Crystals of space group R-3m that contain platinum: Fermi velocity, lattice parameter a and density of states near the Fermi level

The table holds Fermi velocity, lattice parameter a and density of states near the Fermi level for 7 crystals of space group R-3m that contain platinum. The values come from AM05 calculations run in Quantum ESPRESSO.

| crystal | mean Fermi velocity (×10⁵ m/s) | a (Å) | DOS within 0.2 eV of the Fermi level (states/eV per atom) |
|---|---|---|---|
| NiPt | 3.332 | 2.670 | 1.50 |
| FePt | 4.439 | 2.687 | 0.76 |
| CuPt | 7.391 | 2.691 | 0.42 |
| PtRu | 4.471 | 2.714 | 1.37 |
| AgPt | 8.562 | 2.760 | 0.38 |
| AuPt | 6.416 | 2.802 | 0.58 |
| AlPt | 9.819 | 2.886 | 0.27 |

The largest lattice parameter a in the table belongs to AlPt (2.886 Å), the smallest to NiPt (2.670 Å). The tendency is clear but not strict: a higher Fermi velocity usually means a larger lattice parameter a. Compare CuPt with PtRu: Fermi velocity 7.391 ×10⁵ m/s against 4.471 ×10⁵ m/s, lattice parameter a 2.691 Å against 2.714 Å. The Fermi velocity of CuPt is higher, yet its lattice parameter a is smaller.